**Table of refractive indices at 589 nm with excitons for crystals that contain calcium**

In the table, 10 crystals that contain calcium are given with their refractive indices at 589 nm with excitons, which were obtained from HSE06+BSE calculations in VASP 6.6.1. All structures had been relaxed beforehand, with HSE06. Mean atomic masses are taken from the formulas and are not results of the calculations.

| crystal | structure | mean atomic mass (u) | refractive index at 589 nm, with excitons |
|---|---|---|---|
| CaHf2PbO6 | Imm2 | 70.03 | 2.4 |
| CaBr2 | fluorite | 66.63 | 2.1 |
| Sr3CaO4 | Pm-3m | 45.87 | 2.0 |
| CaSn2O5 | C2/c | 44.69 | 2.0 |
| Ca2ScTaO6 | Fm-3m | 40.21 | 2.2 |
| CaZrO3 | I4/mcm | 35.86 | 2.2 |
| SrCaF4 | P4/nmm | 33.95 | 1.6 |
| CaGe2O5 | C2/c | 33.17 | 1.9 |
| Ca2SiO4 | I4/mmm | 24.61 | 2.0 |
| CaSiO3 | cubic perovskite | 23.23 | 1.9 |

Crystals with a higher mean atomic mass tend to have a higher refractive index at 589 nm with excitons as well. An exception is found for Sr3CaO4 and CaZrO3: the mean atomic mass of Sr3CaO4 is higher (45.87 u against 35.86 u), yet its refractive index at 589 nm with excitons is lower (2.0 against 2.2). Another exception is given by SrCaF4 and Ca2SiO4. The higher mean atomic mass is found for SrCaF4 (33.95 u against 24.61 u), but its refractive index at 589 nm with excitons of 1.6 is lower than the 2.0 of Ca2SiO4. The highest refractive index at 589 nm with excitons in the table is found for CaHf2PbO6 (2.4), the lowest for SrCaF4 (1.6).